For 8 crystals that contain yttrium, we calculated the Fermi velocity and density of states near the Fermi level with LDA, using FLEUR MaX-R8.1, and the results are collected in the table below. The calculations start from structures that had already been relaxed with PBE. The mean atomic mass is included for reference and is obtained from the formula alone, not from the calculations.

| crystal | structure | mean Fermi velocity (×10⁵ m/s) | DOS within 0.2 eV of the Fermi level (states/eV per atom) | mean atomic mass (u) |
|---|---|---|---|---|
| YBi | rock salt | 6.910 | 0.152 | 148.9 |
| YAu | CsCl type | 6.017 | 0.611 | 142.9 |
| YAg | CsCl type | 5.403 | 0.659 | 98.4 |
| YZn | CsCl type | 2.932 | 1.165 | 77.1 |
| YCu | CsCl type | 5.676 | 0.602 | 76.2 |
| YSi | Cmcm | 4.241 | 0.547 | 58.5 |
| YMg | CsCl type | 2.794 | 1.289 | 56.6 |
| YHF | half-Heusler | 4.263 | 0.432 | 36.3 |

As a rule, though not without exceptions, a higher mean atomic mass goes along with a higher Fermi velocity in this set. An exception is YZn: its mean atomic mass is higher than that of YHF (77.1 u against 36.3 u), yet its Fermi velocity is lower (2.932 ×10⁵ m/s against 4.263 ×10⁵ m/s). Going down the group in the series YCu 5.676 ×10⁵ m/s, YAg 5.403 ×10⁵ m/s, YAu 6.017 ×10⁵ m/s, the Fermi velocity rises at some steps and falls at others.